For 8 crystals that contain tellurium, the volume per atom and band gap were calculated with MN15 using VASP, and the results are given below. The mean atomic mass is taken from the formula, so it is not an output of the calculations.

```
crystal                volume per atom (Å³)  band gap (eV)  mean atomic mass (u)
Ga2Cu2Te3S (C2)                       24.97           2.90                    85
ZrTeO (P4/nmm)                        19.81           2.69                    78
CdTe (zinc blende)                    34.43           2.41                   120
MgCu2GeTe4 (I-42m)                    28.48           2.37                    92
InAgTeSe (I2_12_12_1)                 30.38           2.02                   107
CdCu2GeTe4 (I-42m)                    28.53           2.01                   103
ZnCu2GeTe4 (I-42m)                    27.30           1.88                    97
Cu2HgGeTe4 (I-42m)                    28.48           1.63                   114
```

Among these crystals, the volume per atom is largest for CdTe (34.43 Å³) and smallest for ZrTeO (19.81 Å³). As a tendency, the mean atomic mass increases with the volume per atom, so crystals with a larger volume per atom mostly show a higher mean atomic mass. CdCu2GeTe4 goes against this tendency: its volume per atom is larger than that of Cu2HgGeTe4 (28.53 Å³ against 28.48 Å³), yet its mean atomic mass is lower (103 u against 114 u).